Below are formation energy, density and maximum zone-centre phonon frequency without LO shift of 12 crystals that contain scandium. None of the values is measured. They were computed in UPET 0.3.1 with PET-OMAD-S. Mean atomic mass comes from the chemical formula, not from the calculations.

```
crystal	formation energy (eV/atom)	mean atomic mass (u)	density (g/cm³)	max. phonon at Γ, no LO shift (cm⁻¹)
Sc3Ta2 (P3m1)	0.18	99.4	8.12	200.41
ScTi6Ta (P-6m2)	0.06	64.1	6.11	253.74
Sc3B2N5 (I4/mmm)	-0.61	22.7	3.81	909.88
Sc4GaIn2N7 (I4mm)	-1.13	41.2	6.02	690.74
Sc4Sb2AsP (P2/m)	-1.22	66.2	5.11	297.64
Sc2ZrAs2Se2 (Pmmm)	-1.29	69.8	5.31	273.39
Y2ScInN4 (R3m)	-1.40	49.2	6.27	597.63
Y2Sc2InN5 (C2/m)	-1.52	45.3	5.92	586.48
Sc2CdS4 (I-42d)	-1.52	47.2	3.86	336.17
Y2ScAlN4 (P2/m)	-1.64	38.2	5.27	646.01
Y3Sc4N7 (C2/m)	-1.95	38.9	5.17	629.82
YSc2N3 (Immm)	-1.97	36.8	5.00	552.21
```

The mean atomic mass and the maximum zone-centre phonon frequency without LO shift tend to move in opposite directions. Crystals with a higher mean atomic mass mostly have a lower maximum zone-centre phonon frequency without LO shift. Not every pair fits. For Sc4GaIn2N7, the mean atomic mass is 41.2 u, higher than the 36.8 u of YSc2N3. Its maximum zone-centre phonon frequency without LO shift of 690.74 cm⁻¹ is higher than the 552.21 cm⁻¹ of YSc2N3.

Sc3B2N5 has the highest maximum zone-centre phonon frequency without LO shift in the table: 909.88 cm⁻¹. Sc3Ta2 has the lowest: 200.41 cm⁻¹. Mean maximum zone-centre phonon frequency without LO shift: 658.97 cm⁻¹ for the 7 crystals that contain nitrogen, 272.27 cm⁻¹ for all others.